The table lists the band gap, density and volume per atom of 15 crystals that contain indium, calculated with WC in Quantum ESPRESSO. Only the formula is needed for the mean atomic mass, so it does not depend on the calculations.

| crystal | band gap (eV) | density (g/cm³) | volume per atom (Å³) | mean atomic mass (u) |
|---|---|---|---|---|
| AlInCu2O4 (P2/m) | 1.051 | 5.90 | 11.7 | 41.6 |
| GaInCu2O4 (P2/m) | 0.535 | 6.38 | 12.2 | 47.0 |
| ZnIn4CdO8 (F-43m) | 1.053 | 6.83 | 13.3 | 54.6 |
| InCuO2 (P6_3/mmc) | 0.352 | 6.42 | 13.6 | 52.6 |
| YInN2 (P4/mmm) | 0.000 | 7.05 | 13.7 | 57.9 |
| In2CdO4 (spinel) | 0.930 | 6.95 | 13.9 | 58.0 |
| Li2InNi (F-43m) | 0.000 | 5.40 | 14.4 | 46.8 |
| YInCO (P6_3mc) | 1.089 | 6.24 | 15.4 | 57.9 |
| InC (P6_3/mmc) | 0.000 | 6.59 | 16.0 | 63.4 |
| Li2InAg (F-43m) | 0.000 | 5.73 | 17.1 | 59.1 |
| AlIn3P4 (P-43m) | 1.122 | 4.28 | 24.0 | 61.9 |
| La3InO (Pm-3m) | 0.000 | 7.21 | 25.2 | 109.5 |
| LaIn3 (Cu3Au type) | 0.000 | 7.66 | 26.2 | 120.8 |
| InTe (rock salt) | 0.000 | 6.86 | 29.3 | 121.2 |
| AlInBiAs (R3m) | 0.000 | 5.91 | 29.9 | 106.4 |

In most cases, a crystal with a higher mean atomic mass also has a larger volume per atom. Against this tendency, ZnIn4CdO8 has a higher mean atomic mass than Li2InNi (54.6 u against 46.8 u) and still a smaller volume per atom (13.3 Å³ against 14.4 Å³). At the top of the range of volume per atom is AlInBiAs with 29.9 Å³. At the bottom is AlInCu2O4 with 11.7 Å³. For the 3 crystals that contain copper, the volume per atom averages 12.5 Å³. The other crystals average 19.9 Å³.